Below are Debye temperature, mean nearest-neighbour distance and shear modulus of 10 crystals of space group R-3m. All values were calculated in the unnamed plane-wave code with PBE.

<table>
<tr><th>crystal</th><th>elastic Debye temperature (K)</th><th>mean nearest-neighbour distance (Å)</th><th>shear modulus (GPa)</th></tr>
<tr><td>ScZn2Ga3O8</td><td>542.5</td><td>2.014</td><td>72</td></tr>
<tr><td>Al3In2N5</td><td>705.7</td><td>2.131</td><td>133</td></tr>
<tr><td>Ta5W2C7</td><td>544.1</td><td>2.213</td><td>196</td></tr>
<tr><td>Zn2CrAl3S8</td><td>460.9</td><td>2.371</td><td>45</td></tr>
<tr><td>Ga6As</td><td>268.8</td><td>2.454</td><td>27</td></tr>
<tr><td>Al4Ni3Ag</td><td>443.4</td><td>2.587</td><td>61</td></tr>
<tr><td>Li4GaBSb2</td><td>296.2</td><td>2.707</td><td>23</td></tr>
<tr><td>TaW6Mo</td><td>371.0</td><td>2.762</td><td>141</td></tr>
<tr><td>Sn2SeS</td><td>259.5</td><td>2.955</td><td>30</td></tr>
<tr><td>InPb</td><td>102.9</td><td>3.473</td><td>8</td></tr>
</table>

Of all entries, InPb has the largest mean nearest-neighbour distance and ScZn2Ga3O8 the smallest mean nearest-neighbour distance, at 3.473 Å and 2.014 Å. A larger mean nearest-neighbour distance tends to go with a lower Debye temperature, with some exceptions. TaW6Mo is an exception: its mean nearest-neighbour distance is larger than that of Ga6As (2.762 Å against 2.454 Å), yet its Debye temperature is higher (371.0 K against 268.8 K).